Calculations with r2SCAN in VASP 6.6.1 supply the density of states near the Fermi level and Fermi velocity of the 10 crystals of two elements shown below. These calculations start from structures that had been relaxed with r2SCAN+D3(BJ).

```
crystal,DOS within 0.2 eV of the Fermi level (states/eV per atom),mean Fermi velocity (×10⁵ m/s)
PtTe (R-3m),0.440,8.42
HgF (zinc blende),0.389,6.26
IrTe2 (CdI2 type),0.547,5.99
TaS2 (CdI2 type),0.509,5.26
CuS (zinc blende),0.781,5.16
SnSe2 (R3m),0.249,4.35
HfTe2 (CdI2 type),0.158,3.67
TiSe2 (R-3m),0.215,3.55
TiSe2 (CdI2 type),0.230,3.26
ScCl (R-3m),1.623,1.11
```

Within this set of crystals, the density of states near the Fermi level shows no evident dependence on the Fermi velocity. Averaged over the 3 crystals that contain tellurium, the Fermi velocity amounts to 6.03 ×10⁵ m/s. For the others, the average is 4.14 ×10⁵ m/s.